**Table: band gaps for crystals that contain oxygen**

Below are 11 crystals that contain oxygen with their band gaps. The values were calculated with LDA, using GPAW. These values rest on structures relaxed with PBE. For completeness: the mean atomic mass is derived from the formula alone.

```
crystal,band gap (eV),mean atomic mass (u)
NaLiIn2O2 (P4/mmm),0.00,48.6
HfRuPb2O6 (C2/m),0.00,79.0
CuO (rock salt),0.00,39.8
TaNbO5 (Pm),1.65,50.6
ZrHfTi2O8 (P-4m2),2.31,41.1
NaNbO3 (R3m),2.36,32.8
GeO2 (P4_32_12),3.11,34.9
ZrTi3O8 (P3m1),3.33,30.2
Al3GaO6 (R32),4.49,24.7
Mg2HfSiO6 (R3),4.68,35.1
SiO2 (Fd-3m),5.24,20.0
```

On the whole, the mean atomic mass is lower where the band gap is larger. TaNbO5 and CuO go against this. The band gap of TaNbO5 is larger (1.65 eV against 0.00 eV), but its mean atomic mass is higher (50.6 u against 39.8 u). Band gaps calculated with LDA are usually smaller than measured ones.